The volume per atom, elastic constant C33 and Young's modulus of crystals that contain germanium

The table below collects the volume per atom, elastic constant C33 and Young's modulus of 12 crystals that contain germanium, all of which were calculated with MACE-MPA-0 in MACE 0.3.16.

```
crystal             volume per atom (Å³)  C33 (GPa)  Young's modulus (GPa)
Ge3SnPb2 (I-4m2)                  30.937       45.3                  35.40
Be2GeSnSb4 (I-4)                  27.243       85.5                  64.96
GeSnSeS (P4/mmm)                  24.005      146.3                  67.36
Si14GePb (P-42m)                  21.659      116.2                 102.26
Ti3MoGe4 (R3)                     15.978      243.1                 131.28
TaMo3Si4Ge4 (I4mm)                14.584      388.5                 330.28
Ru6Si2Ge (P-62m)                  13.919      389.9                 234.03
Cr2AlGe (P6_3/mmc)                13.747      214.2                  77.42
LaNbSiGeO8 (I-4m2)                12.814      440.0                 101.26
ZrHfNbGeO8 (I-4)                  10.957      309.6                 176.66
Mg4SiGeSn2O12 (R3)                10.390      300.7                 258.26
Hf2GeO6 (P-3m1)                   10.368      281.5                 250.52
```

- Looking across the table, the volume per atom is mostly smaller where the Young's modulus is higher, even if this does not hold for every pair of crystals.
- The comparison between TaMo3Si4Ge4 and ZrHfNbGeO8 does not fit this picture. The Young's modulus of TaMo3Si4Ge4 is 330.28 GPa, higher than the 176.66 GPa of ZrHfNbGeO8, but the volume per atom of TaMo3Si4Ge4 is larger, at 14.584 Å³ compared with 10.957 Å³.
- Within this set, Ge3SnPb2 has the largest volume per atom, at 30.937 Å³, whereas Hf2GeO6 has the smallest volume per atom, at 10.368 Å³.